This table lists the density of states near the Fermi level and maximum zone-centre phonon frequency without LO shift of 8 crystals that contain silver, as calculated with PBEsol in GPAW.

| crystal | structure | DOS within 0.2 eV of the Fermi level (states/eV per atom) | max. phonon at Γ, no LO shift (cm⁻¹) |
|---|---|---|---|
| ZnAg | CsCl type | 0.2 | 161.8 |
| ZnAg3 | Cu3Au type | 0.3 | 179.6 |
| CdAg2Au | Heusler | 0.3 | 149.6 |
| AlCuAg | half-Heusler | 0.4 | 243.8 |
| NiCu2Ag | P4mm | 0.5 | 259.9 |
| AgW3 | Cu3Au type | 0.6 | 214.6 |
| AgF | rock salt | 0.6 | 191.1 |
| Cs2NaAgF6 | Fm-3m | 0.9 | 426.1 |

Where the maximum zone-centre phonon frequency without LO shift is higher, the density of states near the Fermi level tends to be higher too. Not every pair follows this. For AlCuAg, the maximum zone-centre phonon frequency without LO shift is higher than for AgF (243.8 cm⁻¹ against 191.1 cm⁻¹), but the density of states near the Fermi level is lower (0.4 states/eV per atom against 0.6 states/eV per atom). The highest density of states near the Fermi level in the table belongs to Cs2NaAgF6 (0.9 states/eV per atom), the lowest to ZnAg (0.2 states/eV per atom).